Crystals of space group C2/c: band gaps

The band gaps of 12 crystals of space group C2/c are shown below. They were computed with FLEUR MaX-R8.1 at the WC level. The crystal structures had been relaxed with PBEsol before these calculations. The mean atomic mass was not computed in the calculations. It is derived from the formula.

| crystal | band gap (eV) | mean atomic mass (u) |
|---|---|---|
| VNiPt | 0.000 | 101.6 |
| Sb2Te3 | 0.000 | 125.3 |
| LaNbO4 | 3.615 | 49.3 |
| Cu2PbO2 | 0.467 | 73.3 |
| BiSbO4 | 2.734 | 65.8 |
| AlAuO3 | 1.331 | 54.4 |
| BiO2 | 1.130 | 80.3 |
| SbO2 | 2.256 | 51.3 |
| PdSb2 | 0.000 | 116.6 |
| NaNiSe2 | 0.000 | 59.9 |
| PdP2 | 0.239 | 56.1 |
| CeSnO4 | 1.918 | 53.8 |

The mean band gap is 1.922 eV for the 7 crystals that contain oxygen. It is 0.048 eV for the rest. The mean atomic mass and the band gap tend to move in opposite directions. A higher mean atomic mass usually goes with a smaller band gap. The tendency does not hold for BiSbO4 and AlAuO3. The mean atomic mass of BiSbO4 is higher: 65.8 u against 54.4 u. But its band gap is larger: 2.734 eV against 1.331 eV.